### Table of mean nearest-neighbour distance and surface energy for films that contain mercury

This update covers 7 films that contain mercury, with the mean nearest-neighbour distance and surface energy of each calculated with Stillinger-Weber in LAMMPS 22 Jul 2025.

```
crystal           crystal structure    film  mean nearest-neighbour distance (Å)  surface energy (J/m²)
Zn3CdHg2Se6(010)                 Cm  12.7 Å                                 2.50                    0.7
Cd5HgS6(010)                     Cm  18.9 Å                                 2.53                    0.9
Hg3SeS2(010)                     Cm  19.0 Å                                 2.55                    0.6
CdHgS2(11-20)                   R3m  10.5 Å                                 2.53                    0.8
ZnCdHg4Se6(010)                  Cm  12.8 Å                                 2.56                    0.5
ZnCd2Hg2S5(010)                  Cm   8.1 Å                                 2.46                    0.8
CdHg2Te3(010)                  Imm2  13.8 Å                                 2.80                    0.4
```

The surface energy is highest for Cd5HgS6(010) and lowest for CdHg2Te3(010), with values of 0.9 J/m² and 0.4 J/m². Where the mean nearest-neighbour distance is larger, the surface energy is usually lower.

Compare Cd5HgS6(010) with Zn3CdHg2Se6(010). The mean nearest-neighbour distance is larger for Cd5HgS6(010) (2.53 Å against 2.50 Å), but the surface energy of Cd5HgS6(010) is higher (0.9 J/m² against 0.7 J/m²). If we take only the 4 crystals that contain sulfur, their mean surface energy is 0.8 J/m², while the rest of the table averages 0.5 J/m².